## Densities of states near the Fermi level for a set of crystals of three elements

Calculations with LDA in FLEUR MaX-R8.1 gave the densities of states near the Fermi level of the 18 crystals of three elements in this table. A separate method, PBEsol, was used to relax the structures first. The mean atomic mass needs no calculation of the crystal. The formula gives it.

| crystal | structure | DOS within 0.2 eV of the Fermi level (states/eV per atom) | mean atomic mass (u) |
|---|---|---|---|
| In2PN | P3m1 | 0.13 | 68.66 |
| LaCu2Si2 | I4/mmm | 0.28 | 64.43 |
| In2Cd3Pt3 | Pmm2 | 0.34 | 144.01 |
| Al2NiRu | P4/mmm | 0.35 | 53.43 |
| AlCuAg | Pmmm | 0.35 | 66.13 |
| HfW4C5 | P-6m2 | 0.36 | 97.39 |
| TaW2Mo | P4/mmm | 0.39 | 161.15 |
| MoPbO3 | cubic perovskite | 0.40 | 70.23 |
| Nb4VC5 | R-3m | 0.42 | 48.26 |
| ZrTaSi2 | Pmmn | 0.43 | 82.09 |
| Pd3Bi2S2 | R-3m | 0.45 | 114.48 |
| FeNiB2 | Imma | 0.48 | 34.04 |
| HfMo3N4 | P-6m2 | 0.49 | 65.30 |
| TiAl2Pt | Pmn2_1 | 0.67 | 74.23 |
| CoCu5Pt | Cm | 0.73 | 81.68 |
| NbCo2Rh | P4/mmm | 0.88 | 78.42 |
| Sc6CoTe2 | P-62m | 1.26 | 64.87 |
| TiNbCo4 | F-43m | 1.51 | 62.75 |

The density of states near the Fermi level gives no clear guide to the mean atomic mass here. Of these, TiNbCo4 has the highest density of states near the Fermi level (1.51 states/eV per atom) and In2PN the lowest density of states near the Fermi level (0.13 states/eV per atom). For the 4 crystals that contain cobalt, the mean density of states near the Fermi level is 1.09 states/eV per atom. For the rest it is 0.40 states/eV per atom.